# Table of defect formation energy and maximum gap near the Fermi level for sulfur interstitials

This entry gives defect formation energy and maximum gap near the Fermi level for 12 sulfur interstitials. The values come from PBE calculations in Quantum ESPRESSO.

```json
[
  {"crystal": "MnSO4", "crystal structure": "Cmcm", "defect": "S interstitial, cell of 37 atoms", "defect formation energy (eV)": 3.16, "max. gap near the Fermi level (eV)": 1.4},
  {"crystal": "CdS", "crystal structure": "wurtzite", "defect": "S interstitial, −1.6% biaxial strain in the (0001) plane, cell of 37 atoms", "defect formation energy (eV)": 2.96, "max. gap near the Fermi level (eV)": 0.6},
  {"crystal": "Au2S", "crystal structure": "Pn-3m", "defect": "S interstitial, cell of 25 atoms", "defect formation energy (eV)": 2.40, "max. gap near the Fermi level (eV)": 0.5},
  {"crystal": "KCrS2", "crystal structure": "R-3m", "defect": "S interstitial, cell of 29 atoms", "defect formation energy (eV)": 1.69, "max. gap near the Fermi level (eV)": 1.2},
  {"crystal": "SnPb2TeS2", "crystal structure": "P3m1", "defect": "S interstitial, cell of 25 atoms", "defect formation energy (eV)": 1.37, "max. gap near the Fermi level (eV)": 0.3},
  {"crystal": "Cd5Se2S3", "crystal structure": "R3m", "defect": "S interstitial, cell of 31 atoms", "defect formation energy (eV)": 1.36, "max. gap near the Fermi level (eV)": 0.5},
  {"crystal": "Mg2SeS", "crystal structure": "P-4m2", "defect": "S interstitial, cell of 33 atoms", "defect formation energy (eV)": 1.21, "max. gap near the Fermi level (eV)": 2.4},
  {"crystal": "Sn4SeS7", "crystal structure": "R3m", "defect": "S interstitial, cell of 25 atoms", "defect formation energy (eV)": 1.18, "max. gap near the Fermi level (eV)": 0.4},
  {"crystal": "InPS4", "crystal structure": "I-4", "defect": "S interstitial, cell of 31 atoms", "defect formation energy (eV)": 1.01, "max. gap near the Fermi level (eV)": 1.9},
  {"crystal": "TlBiS2", "crystal structure": "R-3m", "defect": "S interstitial, +1.5% biaxial strain in the (0001) plane, cell of 29 atoms", "defect formation energy (eV)": 1.00, "max. gap near the Fermi level (eV)": 0.5},
  {"crystal": "LiTi2SbS6", "crystal structure": "R3", "defect": "S interstitial, cell of 31 atoms", "defect formation energy (eV)": 0.96, "max. gap near the Fermi level (eV)": 0.3},
  {"crystal": "Al4SiGeS10", "crystal structure": "Pmn2_1", "defect": "S interstitial, cell of 33 atoms", "defect formation energy (eV)": 0.60, "max. gap near the Fermi level (eV)": 1.2}
]
```

No clear trend connects defect formation energy with maximum gap near the Fermi level for these crystals. The defect formation energy is almost equal for the S interstitial in InPS4 (1.01 eV) and the S interstitial in TlBiS2 (1.00 eV). The maximum gap near the Fermi level is not: 1.9 eV against 0.5 eV.